Calculations with HSE06 in the unnamed plane-wave code provide the elastic constant C33 and band gap of the 17 crystals that contain selenium gathered in the table below.

```
crystal             C33 (GPa)  band gap (eV)
Pd3Se2 (R32)            152.4           0.00
CdGeSe2 (P4/mmm)        144.2           0.00
CdPbSe2 (P4/mmm)        122.6           0.00
Cd2SeO (P-4m2)           64.8           0.84
Ga2CuPSe2 (I-4m2)       103.9           1.28
Ga2CuAgSe4 (I-4)         79.6           1.32
Zn2SeO (P-4m2)           98.5           1.46
Al3CuP2Se2 (P-4m2)      109.0           1.93
KInSe2 (R-3m)            66.7           1.97
Mg2Cd3Se5 (I-4m2)        61.1           2.20
Ca2GaAgSe4 (I-42m)       50.7           2.30
ZnSe (R3m)              118.0           2.36
MgCdSe2 (P-4m2)          60.9           2.43
AlGaSe5 (I-4)            90.0           2.45
Mg2GaAgSe4 (I-42m)       62.0           2.47
La2Se3 (P-3m1)           52.3           2.55
LiGaSe2 (I-42d)          57.0           3.16
```

Among these crystals the elastic constant C33 is highest for Pd3Se2, at 152.4 GPa, and lowest for Ca2GaAgSe4, at 50.7 GPa. The elastic constant C33 and the band gap tend to run in opposite directions: where the elastic constant C33 is higher, the band gap is mostly smaller. A departure from this tendency is seen for ZnSe and Cd2SeO. Of the two, ZnSe has the higher elastic constant C33, 118.0 GPa compared with 64.8 GPa, whereas its band gap, 2.36 eV, is larger than the 0.84 eV of Cd2SeO. The comparison of AlGaSe5 with Mg2Cd3Se5 also runs against the trend. With an elastic constant C33 of 90.0 GPa, AlGaSe5 exceeds the 61.1 GPa of Mg2Cd3Se5 and thus has the higher elastic constant C33, but its band gap (2.45 eV) is larger than the value of 2.20 eV obtained for Mg2Cd3Se5. A mean elastic constant C33 of 61.3 GPa is found for the 3 crystals that contain magnesium, and of 93.5 GPa for the rest.